Computed change in volume per atom, density of states near the Fermi level and substitution energy across point defects in crystals that contain tantalum

Listed are 9 point defects in crystals that contain tantalum together with their change in volume per atom, density of states near the Fermi level and substitution energy. The numbers come from calculations with PBE, run in VASP 6.6.1.

| crystal | crystal structure | defect | change in volume (%) | DOS within 0.4 eV of the Fermi level (states/eV per atom) | substitution energy (eV) |
|---|---|---|---|---|---|
| HfTaNbC3 | I4mm | Ti-doped, cell of 30 atoms | -0.467 | 0.309 | -0.66 |
| TaNb2CN2 | P3m1 | Pb-doped, cell of 24 atoms | 3.368 | 0.367 | 6.32 |
| Ta2Al5Ag | P4/mmm | Pb-doped, cell of 32 atoms | 1.088 | 0.392 | -0.09 |
| TaNbC2 | P-6m2 | S-doped, cell of 32 atoms | 2.590 | 0.431 | 1.26 |
| Ta3Al5 | P4/mmm | Ge-doped, cell of 32 atoms | -0.015 | 0.467 | 0.72 |
| TaRu3 | Cu3Au type | Au-doped, cell of 32 atoms | 0.567 | 1.057 | -0.01 |
| TaNbCo6 | P4/mmm | Zr-doped, cell of 32 atoms | 0.795 | 1.141 | 0.30 |
| TaNb3 | Fm-3m | Zr-doped, cell of 32 atoms | 0.638 | 1.407 | 0.34 |
| TaCo2 | cubic Laves | Fe-doped, cell of 24 atoms | 0.271 | 1.422 | 0.00 |

The density of states near the Fermi level spans a range from 0.309 states/eV per atom for Ti-doped HfTaNbC3 up to 1.422 states/eV per atom for Fe-doped TaCo2, which mark the lowest and highest values in the set. Within this table, the change in volume per atom and the density of states near the Fermi level look unrelated. Among these crystals, 3 contain carbon. Their mean density of states near the Fermi level is 0.369 states/eV per atom, while the rest have a mean density of states near the Fermi level of 0.981 states/eV per atom.